Volume per atom and lattice parameter c of crystals of space group Cmcm that contain rhenium

We calculated volume per atom and lattice parameter c for 13 crystals of space group Cmcm that contain rhenium with PBEsol, using VASP 6.6.1. The table gives the results.

```
crystal   volume per atom (Å³)  c (Å)
La3ReO8                   13.8  6.208
YRe2SiB                   15.8  7.363
AlRe3                     14.6  7.532
GaRe3                     14.7  7.396
YRe2GeC                   15.9  7.388
ScRe2SiC                  14.8  7.145
Re3C                      12.2  7.566
Y3ReO8                    12.1  6.202
Al6Re                     16.1  9.021
YRe2SiC                   15.3  7.230
LaRe2SiC                  16.2  7.320
Re3B                      12.2  7.278
Y3ReB7                    11.6  9.302
```

The lattice parameter c and the volume per atom show no clear relation in this table. Of the crystals listed, LaRe2SiC has the largest volume per atom (16.2 Å³) and Y3ReB7 the smallest volume per atom (11.6 Å³). Replacing one element by the next in its group raises the volume per atom each time: ScRe2SiC 14.8 Å³, YRe2SiC 15.3 Å³, LaRe2SiC 16.2 Å³.